Using VASP 6.6.1 with PBE, I calculated the volume per atom and minimum direct gap of 9 crystals that contain titanium, and these are the values.

\begin{tabular}{lrrr}
\hline
crystal & structure & volume per atom (Å³) & minimum direct gap (eV) \\
\hline
HfTi2GeO8 & P422 & 10.13 & 0.487 \\
TiGeO4 & P2\_1/c & 10.23 & 1.468 \\
Ca2TiSiO6 & Fm-3m & 10.48 & 2.411 \\
TiCd2SiO6 & P4/mmm & 10.57 & 0.263 \\
CsTi2InO6 & P4/mmm & 12.54 & 1.263 \\
Ba3Ti2SnO9 & Cm & 13.57 & 2.598 \\
KSrTiBiO6 & F-43m & 13.61 & 0.641 \\
BaTiH2Se2 & Pmm2 & 17.28 & 0.656 \\
TiTl2CdTe4 & I-42m & 33.57 & 1.064 \\
\hline
\end{tabular}

I find no clear link between the minimum direct gap and the volume per atom in this set. TiTl2CdTe4 has the largest volume per atom in the table (33.57 Å³), and HfTi2GeO8 has the smallest volume per atom (10.13 Å³).

I expect the PBE densities to be slightly low, since PBE usually overestimates volumes a little.